For 10 crystals that contain gallium, the table reports mean nearest-neighbour distance and minimum direct gap. All entries come from r2SCAN+D3(BJ)-ATM calculations run in the unnamed code.

<table>
<tr><th>crystal</th><th>mean nearest-neighbour distance (Å)</th><th>minimum direct gap (eV)</th></tr>
<tr><td>GaCuTe2 (I-42d)</td><td>2.5773</td><td>0.79</td></tr>
<tr><td>Ga2BSbAs2 (P3m1)</td><td>2.2912</td><td>1.05</td></tr>
<tr><td>Sc2AlGaO6 (Cm)</td><td>1.9164</td><td>3.46</td></tr>
<tr><td>Ga2InP3 (P6_3mc)</td><td>2.3841</td><td>1.31</td></tr>
<tr><td>Al2Ga4As3P3 (P1)</td><td>2.3793</td><td>1.88</td></tr>
<tr><td>GaIn3Sb2AsP (Pm)</td><td>2.5568</td><td>0.20</td></tr>
<tr><td>Ga3InO6 (R-3)</td><td>1.9503</td><td>2.98</td></tr>
<tr><td>Ga2InAs3 (Imm2)</td><td>2.4713</td><td>0.59</td></tr>
<tr><td>Sc3GaO6 (R3)</td><td>1.9894</td><td>4.88</td></tr>
<tr><td>Al4GaSbAs4 (R3m)</td><td>2.4647</td><td>1.23</td></tr>
</table>

In general, a larger minimum direct gap goes with a smaller mean nearest-neighbour distance in this table. For Ga2InP3 (minimum direct gap 1.31 eV, mean nearest-neighbour distance 2.3841 Å) and Ga2BSbAs2 (minimum direct gap 1.05 eV, mean nearest-neighbour distance 2.2912 Å), the tendency fails: the larger minimum direct gap belongs to Ga2InP3, yet its mean nearest-neighbour distance is larger. Averaged over the 3 crystals that contain oxygen, the minimum direct gap is 3.77 eV. For the rest, it is 1.01 eV.

Calculations of this kind do not show whether all of these crystals can be made. Some exist only on paper.